The table below lists Young's modulus, electronic permittivity, elastic constant C44 and bulk modulus for 14 crystals of space group I-4, calculated with PBEsol in Quantum ESPRESSO.

```
crystal,Young's modulus (GPa),electronic relative permittivity,C44 (GPa),bulk modulus (GPa)
YAl2InN4,154.43,6.2,98.31,156.1
Zn2InPN4,217.45,6.0,115.67,176.9
CdSO4,9.80,2.4,4.58,12.2
SiGeS4,40.21,5.9,28.32,23.9
BAsO4,97.43,3.1,49.12,52.1
HfSnS4,16.16,5.8,10.59,10.9
Zn2GaPN4,266.09,5.5,147.18,196.9
ZnAlInSe4,54.91,7.6,27.37,39.3
Si4PbC5,362.22,8.6,196.27,194.4
HfTiS4,17.80,6.2,9.42,11.1
ScAl2GaN4,203.64,5.7,115.88,181.0
BeSO4,73.90,2.4,34.03,32.1
AlInCdSe4,46.76,7.4,25.43,33.6
Mg2SiSnN4,195.90,5.2,123.57,151.4
```

Zn2GaPN4 and Si4PbC5 have nearly the same bulk modulus (196.9 GPa and 194.4 GPa), but their electronic permittivities differ clearly, 5.5 against 8.6. Bulk modulus and electronic permittivity do not appear to be connected in any clear way here. Among the 3 crystals that contain oxygen, the mean electronic permittivity is 2.6, compared with 6.4 for the remaining ones.